Minimum direct gap, ionisation energy and electron affinity of films with (110) faces: calculated values

We calculated the minimum direct gap, ionisation energy and electron affinity of 8 films with (110) faces with HSE06+D3(BJ), running VASP, and the values are set out in the table below. Relaxation of the crystal structures had been carried out earlier, with r2SCAN.

```json
[
  {"crystal": "Li2ClF(110)", "crystal structure": "P4/mmm", "film": "7.1 Å", "minimum direct gap (eV)": 7.606, "ionisation energy (eV)": 8.504, "electron affinity (eV)": 1.02},
  {"crystal": "RbKIBr(110)", "crystal structure": "P4/mmm", "film": "10.4 Å", "minimum direct gap (eV)": 5.066, "ionisation energy (eV)": 6.479, "electron affinity (eV)": 1.41},
  {"crystal": "MgO(110)", "crystal structure": "zinc blende", "film": "6.5 Å", "minimum direct gap (eV)": 4.627, "ionisation energy (eV)": 6.679, "electron affinity (eV)": 2.29},
  {"crystal": "Ca2AuN(110)", "crystal structure": "Cmcm", "film": "10.3 Å", "minimum direct gap (eV)": 0.408, "ionisation energy (eV)": 2.670, "electron affinity (eV)": 2.41},
  {"crystal": "LiGe2N3(110)", "crystal structure": "Cmc2_1", "film": "14.3 Å", "minimum direct gap (eV)": 3.949, "ionisation energy (eV)": 6.513, "electron affinity (eV)": 2.62},
  {"crystal": "InAs(110)", "crystal structure": "zinc blende", "film": "6.4 Å", "minimum direct gap (eV)": 1.503, "ionisation energy (eV)": 5.295, "electron affinity (eV)": 4.21},
  {"crystal": "CdSnAs2(110)", "crystal structure": "I-42d", "film": "6.5 Å", "minimum direct gap (eV)": 1.133, "ionisation energy (eV)": 5.371, "electron affinity (eV)": 4.49},
  {"crystal": "CdO(110)", "crystal structure": "zinc blende", "film": "7.2 Å", "minimum direct gap (eV)": 1.741, "ionisation energy (eV)": 6.542, "electron affinity (eV)": 4.80}
]
```

In most cases, a crystal with a higher ionisation energy than another also had a larger minimum direct gap. One exception was CdO(110): its ionisation energy was higher than that of RbKIBr(110) (6.542 eV against 6.479 eV), yet its minimum direct gap, 1.741 eV, was smaller than the 5.066 eV of RbKIBr(110). The ionisation energy of RbKIBr(110), 6.479 eV, lay close to that of CdO(110), 6.542 eV. Their minimum direct gap, on the other hand, was clearly different: 5.066 eV against 1.741 eV. Among the crystals of the table, Li2ClF(110) had the largest minimum direct gap, at 7.606 eV, and Ca2AuN(110) the smallest, at 0.408 eV.